For 13 crystals that contain vanadium, the table gives the Poisson's ratio and volume per atom calculated with MACE-MPA-0 in MACE.

| crystal | structure | Poisson's ratio | volume per atom (Å³) |
|---|---|---|---|
| Ti2NbVN4 | C2/m | 0.271 | 9.6 |
| Ta2V2CN3 | C2/m | 0.257 | 9.9 |
| Ta3V2N5 | Amm2 | 0.319 | 10.1 |
| Ta2VMoC4 | C2/m | 0.270 | 10.5 |
| TaNbVC3 | P3m1 | 0.251 | 10.6 |
| ZrHf2VO8 | C2/m | 0.334 | 10.7 |
| Ti5V3O16 | P1 | 0.325 | 11.0 |
| ZrHf2VN4 | Cmmm | 0.287 | 11.2 |
| TaVO4 | Pmn2_1 | 0.306 | 11.6 |
| KVO2 | P4/mmm | 0.239 | 13.1 |
| V2Zn5Al | C222 | 0.349 | 14.5 |
| VFeAs2 | Pmn2_1 | 0.239 | 14.5 |
| V2NiS4 | C2/m | 0.257 | 14.8 |

The largest volume per atom in the table belongs to V2NiS4 (14.8 Å³), the smallest to Ti2NbVN4 (9.6 Å³). For this set of crystals, Poisson's ratio and volume per atom vary without any clear connection.